### Crystals with the cubic perovskite structure: calculated lattice parameter a and density

For 16 crystals with the cubic perovskite structure, the lattice parameter a and density were determined by calculation. The method was PBEsol and the code was VASP. Unlike the other columns, the mean atomic mass is determined by the formula and not by calculation.

```
crystal  a (Å)  mean atomic mass (u)  density (g/cm³)
PbTiO3   3.921                    61              8.4
ScWAs3   4.834                    91              6.7
AgPdF3   4.157                    54              6.3
RbCdI3   5.881                   116              4.7
SrTlI3   6.268                   135              4.5
TlSnCl3  5.471                    86              4.4
CsPbCl3  5.619                    89              4.2
NaPbI3   6.230                   122              4.2
MgPbS3   5.084                    66              4.1
LiNbO3   3.923                    30              4.1
KZnF3    4.056                    32              4.0
KMgI3    5.751                    89              3.9
NaGeBr3  5.411                    67              3.5
LiSnBr3  5.731                    73              3.2
NaMgF3   3.898                    21              2.9
NaCaF3   4.378                    24              2.4
```

In broad terms, the lattice parameter a tends to be larger where the mean atomic mass is higher. Comparing PbTiO3 with NaCaF3 illustrates a departure from the trend. With a mean atomic mass of 61 u against 24 u, PbTiO3 might be expected to follow the pattern, yet its lattice parameter a of 3.921 Å is smaller than the 4.378 Å found for NaCaF3.

The largest lattice parameter a in the table belongs to SrTlI3 (6.268 Å), and the smallest to NaMgF3 (3.898 Å). The mean lattice parameter a is 6.033 Å for the 4 crystals that contain iodine and 4.707 Å for all others.